## Point defects in crystals that contain selenium: substitution energy and distance to the site's neighbours

This page collects the calculated substitution energy and distance to the site's neighbours of 11 point defects in crystals that contain selenium, obtained with PBE+D3(BJ) in GPAW.

```
crystal      crystal structure                                                                defect  substitution energy (eV)  mean distance to neighbours (Å)
Mo2Se3S                  P-6m2                                            Bi-doped, cell of 36 atoms                      4.75                           2.7660
HfSeS                     P3m1                                            Bi-doped, cell of 45 atoms                      4.08                           2.8554
TiSe2                CdI2 type                                            Bi-doped, cell of 27 atoms                      3.63                           2.7937
WSeS                     P-6m2                                            As-doped, cell of 24 atoms                      1.62                           2.5422
GeSnSe3S                  P3m1  Bi-doped, −1.6% biaxial strain in the (0001) plane, cell of 24 atoms                      1.24                           2.7301
Mo4Te3Se2S3               P3m1                                            Re-doped, cell of 36 atoms                      1.23                           2.6053
ZrSnSe2S2                 P3m1                                            Bi-doped, cell of 24 atoms                      1.12                           2.7319
TiSnSe4                   P2/m                                            As-doped, cell of 24 atoms                      1.08                           2.6319
Ga3InSe4                  P3m1                                            Cl-doped, cell of 32 atoms                      0.53                           2.6143
Ga4TeSe2S                 P3m1                                             I-doped, cell of 32 atoms                      0.33                           2.7746
Pt2TeSe2S                    –                                     In-doped, sheet, cell of 24 atoms                      0.29                           2.8083
```

Bi-doped HfSeS tops the table in distance to the site's neighbours with 2.8554 Å, while As-doped WSeS is at the bottom with 2.5422 Å. There is no clear link between substitution energy and distance to the site's neighbours here.

The defects are neutral, and their energies are for atoms exchanged with the pure elements.